### Computed formation energy and elastic constant C12 of crystals that contain lead

Calculated values of formation energy and elastic constant C12 follow for 18 crystals that contain lead. Method: PBE+D3(BJ). Program: VASP 6.6.1. Mean atomic mass is included for reference. It is derived from the formula alone.

| crystal | structure | mean atomic mass (u) | formation energy (eV/atom) | C12 (GPa) |
|---|---|---|---|---|
| Sn3PbI8 | P-3m1 | 132 | −0.8516 | 9 |
| SiPbS4 | P-4m2 | 61 | −0.2646 | 1 |
| SnPb3I8 | P-3m1 | 146 | −0.9069 | 9 |
| SnPbCl6 | R3 | 67 | −1.1401 | 14 |
| HgPbSe2 | R3m | 141 | −0.1508 | 27 |
| MgSn2PbO4 | I4mm | 67 | −1.5423 | −2 |
| PtPb2 | I4/mmm | 203 | −0.0757 | 58 |
| Pb2I3Br | P3m1 | 146 | −0.9794 | 11 |
| PdPb2 | I4/mmm | 174 | −0.1453 | 52 |
| CdPbTe2 | R3m | 144 | −0.1350 | 14 |
| PbO | P4/nmm | 112 | −1.1532 | 64 |
| CdPbI4 | R-3m | 138 | −0.8871 | 13 |
| SnPbBr6 | R3 | 101 | −0.9791 | 11 |
| SnPbI6 | R3 | 136 | −0.7516 | 8 |
| MgPbO2 | P4mm | 66 | −1.6884 | 94 |
| HgPb2TeS2 | P3m1 | 134 | −0.3273 | 51 |
| TaPbPCl | P3m1 | 114 | −0.5885 | 41 |
| SiPbCl6 | P312 | 56 | −1.1464 | 20 |

The mean atomic mass does not follow the elastic constant C12 in any clear way in this set. For crystals that contain oxygen (3 of them), the average elastic constant C12 is 52 GPa. For the others it is 23 GPa.